Below are the shear modulus, transverse speed of sound and density of 9 crystals of space group P3m1 that contain carbon. All values were calculated at the PET-OMat-S level with UPET.

```
crystal    shear modulus (GPa)  transverse speed of sound (km/s)  density (g/cm³)
VInSnC                   14.06                             1.521             6.08
TaSi5C6                 129.45                             5.173             4.90
HfNbMo2C2                89.48                             3.025             9.78
HfAl2W3C2                99.57                             2.897            11.86
Hf2NbCN2                144.61                             3.533            11.58
Cr3Al2WC2               110.39                             3.875             7.35
HfNbWC3                 176.16                             3.848            11.90
ZrNbCN                  127.34                             4.151             7.39
Si7GeC8                 178.37                             7.077             3.54
```

The transverse speed of sound ranges from 1.521 km/s for VInSnC to 7.077 km/s for Si7GeC8. Crystals with a higher transverse speed of sound tend to have a higher shear modulus as well, although the trend is not strict. One departure from the trend: TaSi5C6 has a higher transverse speed of sound than HfNbWC3 (5.173 km/s versus 3.848 km/s), while its shear modulus is lower (129.45 GPa versus 176.16 GPa). The same departure from the tendency appears for Cr3Al2WC2 and Hf2NbCN2. Although Cr3Al2WC2 has the higher transverse speed of sound of the two (3.875 km/s versus 3.533 km/s), its shear modulus is lower: 110.39 GPa against 144.61 GPa.

Some of the crystals considered exist only on paper, and calculations of this type do not indicate which of them can be made.